For 6 point defects in crystals that contain silicon, distance to the site's neighbours and change in volume per atom were calculated with tblite 0.8.0 at the GFN1-xTB level, and the results are collected below.

```
crystal    crystal structure                                                              defect  mean distance to neighbours (Å)  change in volume (%)
SiGe2Sn                  R3m                                                               25% B                           2.1869                 -8.83
Si3Ge5Sn2              I-4m2                                           B-doped, cell of 30 atoms                           2.1883                 -2.78
Si3C                   P-4m2  P-doped, +1.2% biaxial strain in the (001) plane, cell of 32 atoms                           2.2973                 -0.76
SiGe6                   C2/m                                                              25% Ga                           2.5542                  0.92
SiGe4Sn3                P3m1                                                            6.25% Sb                           2.7454                  1.07
CoSi2               fluorite                                                              25% Pd                           2.5070                  5.32
```

Among these crystals, CoSi2 with 25% Pd has the largest change in volume per atom (5.32 %) and SiGe2Sn with 25% B the smallest (-8.83 %). Where the change in volume per atom is larger, the distance to the site's neighbours is usually larger too.

Against this trend, CoSi2 with 25% Pd has a larger change in volume per atom than SiGe6 with 25% Ga (5.32 % and 0.92 %), but its distance to the site's neighbours of 2.5070 Å is smaller than the 2.5542 Å of SiGe6 with 25% Ga. For the rest of the table the mean change in volume per atom is 1.83 %, whereas the 3 crystals that contain tin average -3.51 %.